**Worked example with point defects in crystals that contain magnesium: defect formation energy and maximum gap near the Fermi level**

Below you will find 13 point defects in crystals that contain magnesium. Their defect formation energy and maximum gap near the Fermi level were calculated with r2SCAN, and GPAW 26.7.0 was the program used.

| crystal | crystal structure | defect | defect formation energy (eV) | max. gap near the Fermi level (eV) |
|---|---|---|---|---|
| Mg4ZnO5 | C2/m | Zn-on-Mg antisite (site 2 of 2), cell of 30 atoms | 2.89 | 4.13 |
| MgCdS2 | P3m1 | Cd-on-Mg antisite, cell of 36 atoms | 1.70 | 2.41 |
| Mg2TiGeO6 | R3 | Ge-on-Mg antisite (site 2 of 2), cell of 40 atoms | 5.46 | 2.27 |
| MgAlInO4 | Imma | Mg vacancy, cell of 27 atoms | 8.96 | 2.27 |
| Mg4CdSe5 | R3m | Mg vacancy (site 3 of 4), cell of 29 atoms | 5.74 | 2.18 |
| MgZn5O6 | C222 | Zn vacancy (site 3 of 3), cell of 23 atoms | 6.00 | 1.49 |
| Mg6SbAs3 | Cm | Mg vacancy (site 6 of 6), cell of 29 atoms | 2.45 | 1.26 |
| KMgBi | P4/nmm | Ar interstitial, cell of 25 atoms | 1.16 | 1.05 |
| Sr4MgZnN4 | Cmmm | N vacancy (next to 1 Mg), cell of 29 atoms | 1.68 | 0.96 |
| Mg2CdHgTe4 | Pm | Te-on-Hg antisite, cell of 32 atoms | 1.93 | 0.96 |
| MgCd2Hg3Te6 | P3m1 | Te vacancy (next to 3 Hg and 1 Mg), cell of 35 atoms | 1.53 | 0.72 |
| MgCuP | Pnma | Cu vacancy, cell of 23 atoms | 0.30 | 0.39 |
| MgSnN2 | R3m | Mg-on-Sn antisite, cell of 28 atoms | 0.31 | 0.31 |

One trend stands out: when the defect formation energy is higher, the maximum gap near the Fermi level is in most cases larger too. Exceptions do occur, such as the Zn vacancy in MgZn5O6 compared with the Cd-on-Mg antisite in MgCdS2. With 6.00 eV against 1.70 eV, the Zn vacancy in MgZn5O6 has the higher defect formation energy, but its maximum gap near the Fermi level (1.49 eV) is smaller than that of the Cd-on-Mg antisite in MgCdS2 (2.41 eV). Here is another way to group the data. Taking only the 4 crystals that contain oxygen, the mean defect formation energy is 5.83 eV. All the others give 1.87 eV. Among these crystals, the Mg vacancy in MgAlInO4 has the highest defect formation energy (8.96 eV). The lowest value, 0.30 eV, is found for the Cu vacancy in MgCuP.